Films with (010) faces that contain silicon: mean nearest-neighbour distance, work function and surface energy

Shown below are 12 films with (010) faces that contain silicon with their mean nearest-neighbour distance, work function and surface energy. All values were calculated with r2SCAN using VASP 6.6.1.

| crystal | crystal structure | film | mean nearest-neighbour distance (Å) | work function (eV) | surface energy (J/m²) |
|---|---|---|---|---|---|
| CoNiSi2(010) | Pmn2_1 | 15.5 Å | 2.25 | 5.00 | 2.853 |
| CoPtSiGe(010) | Pmc2_1 | 18.1 Å | 2.30 | 4.66 | 1.901 |
| HfCoNiSi2(010) | C2/m | 5.5 Å | 2.31 | 4.65 | 2.580 |
| NiPdSi2(010) | Pmmn | 4.9 Å | 2.35 | 4.50 | 1.371 |
| TiPdSi2(010) | P2_1/m | 5.3 Å | 2.43 | 4.52 | 1.447 |
| PtIrSiGe(010) | Pmn2_1 | 11.0 Å | 2.44 | 4.87 | 2.085 |
| HfPtSi2(010) | Pmn2_1 | 11.4 Å | 2.49 | 3.94 | 1.796 |
| VWSi4(010) | Cmmm | 11.7 Å | 2.51 | 4.44 | 2.442 |
| W2Si3Ge(010) | Amm2 | 9.1 Å | 2.52 | 4.36 | 2.231 |
| W3Mo2Si10(010) | Fmmm | 7.8 Å | 2.52 | 4.59 | 2.526 |
| HfPtSi(010) | Pnma | 3.9 Å | 2.54 | 4.43 | 2.173 |
| Mo2Si3Ge(010) | Amm2 | 9.1 Å | 2.54 | 4.16 | 2.132 |

There is a tendency for the work function to be smaller where the mean nearest-neighbour distance is larger. The trend does not hold everywhere. Compared with HfPtSi2(010), HfPtSi(010) has a larger mean nearest-neighbour distance (2.54 Å against 2.49 Å), but its work function is larger (4.43 eV against 3.94 eV). PtIrSiGe(010) is another exception: it has the larger mean nearest-neighbour distance (2.44 Å against 2.31 Å for HfCoNiSi2(010)), yet its work function is larger, at 4.87 eV compared with 4.65 eV.